The minimum direct gaps of 11 crystals of three elements were calculated with VASP at the B3LYP level and are collected in the table. Relaxation of the structures had been done with PBE+D3(BJ) ahead of these runs. Unlike the other columns, the mean atomic mass comes straight from the formula rather than from the calculations.

| crystal | mean atomic mass (u) | minimum direct gap (eV) |
|---|---|---|
| Bi4Sb2Te9 (C2/m) | 148.5 | 0.75 |
| CuSbTe2 (Pnma) | 110.1 | 1.56 |
| CuSbSe2 (Pnma) | 85.8 | 1.88 |
| W3MoS8 (P-6m2) | 75.3 | 2.50 |
| CuSbS2 (Pnma) | 62.4 | 2.29 |
| MgHgCl4 (P-4m2) | 61.1 | 3.97 |
| Al4Se3S (P3m1) | 47.1 | 3.58 |
| Al4Se3S3 (P2/m) | 44.1 | 1.78 |
| MgSnO3 (P4mm) | 38.2 | 3.21 |
| MgZrO3 (P4mm) | 32.7 | 4.66 |
| MgTiO3 (P4mm) | 24.0 | 5.22 |

In most cases a crystal with a higher mean atomic mass has a smaller minimum direct gap. Compare W3MoS8 and Al4Se3S3: 75.3 u against 44.1 u for the mean atomic mass, but 2.50 eV against 1.78 eV for the minimum direct gap, so the minimum direct gap of W3MoS8 is larger despite its higher mean atomic mass. MgHgCl4 and MgSnO3 are a further exception: MgHgCl4 has the higher mean atomic mass (61.1 u against 38.2 u), yet its minimum direct gap is larger (3.97 eV against 3.21 eV).